We run PBE calculations in SIESTA 5.4.2 on 6 point defects in crystals that contain strontium and collect their maximum atomic spin moment and substitution energy in the table below.

```
crystal     crystal structure                      defect  max. spin moment of an atom (μB)  substitution energy (eV)
Sr2TaGaO6                I4/m   N-doped, cell of 40 atoms                             0.545                     4.963
Sr2ZrHfO6                I4/m   N-doped, cell of 30 atoms                             0.631                     5.227
Ba2SrHf3O9               Cmmm   N-doped, cell of 30 atoms                             0.658                     5.112
Sr2HfRuO6                C2/m  La-doped, cell of 40 atoms                             1.217                    -1.200
SrLiSbS3               P2_1/c  Co-doped, cell of 24 atoms                             1.843                     2.994
SrFeCO2                P4/mmm  Ni-doped, cell of 30 atoms                             2.088                     1.282
```

- Of all these crystals, N-doped Sr2TaGaO6 shows the smallest maximum atomic spin moment at 0.545 μB, while Ni-doped SrFeCO2 reaches 2.088 μB, the largest maximum atomic spin moment here.
- When the substitution energy goes up, the maximum atomic spin moment mostly goes down.
- Take N-doped Sr2ZrHfO6 and N-doped Sr2TaGaO6. The substitution energy of N-doped Sr2ZrHfO6 is higher, 5.227 eV against 4.963 eV, but its maximum atomic spin moment, 0.631 μB, is larger than that of N-doped Sr2TaGaO6, 0.545 μB.
- If we split the table, the 3 crystals that contain hafnium average 0.835 μB in maximum atomic spin moment, while the rest average 1.492 μB.

We treat all defects as neutral, and we take their energies for atoms exchanged with the pure elements.